**Survey of bulk modulus, estimated Vickers hardness and density of states near the Fermi level in crystals of space group Pmm2**

This table collects the bulk modulus, estimated Vickers hardness and density of states near the Fermi level of 6 crystals of space group Pmm2. The values come from PBEsol calculations carried out in VASP. Unlike the other columns, the mean atomic mass requires no calculation, only the formula.

```
crystal   bulk modulus (GPa)  estimated Vickers hardness (GPa)  DOS within 0.2 eV of the Fermi level (states/eV per atom)  mean atomic mass (u)
BAsC2                  229.6                              31.0                                                      0.019                  27.4
Al4As3N                 85.0                               6.8                                                      0.046                  43.3
GaAl3As4                71.7                               6.1                                                      0.420                  56.3
Al2SbAs                 61.4                               5.0                                                      0.327                  62.7
AlInSbP                 59.7                               4.4                                                      0.366                  73.6
AlInSbAs                54.4                               4.1                                                      0.399                  84.6
```

Of all entries, BAsC2 has the highest estimated Vickers hardness, at 31.0 GPa. AlInSbAs has the lowest, at 4.1 GPa. Sorting by estimated Vickers hardness reproduces the order by mean atomic mass exactly, but reversed. The 3 crystals that contain antimony have a mean estimated Vickers hardness of 4.5 GPa, against 14.6 GPa for the others.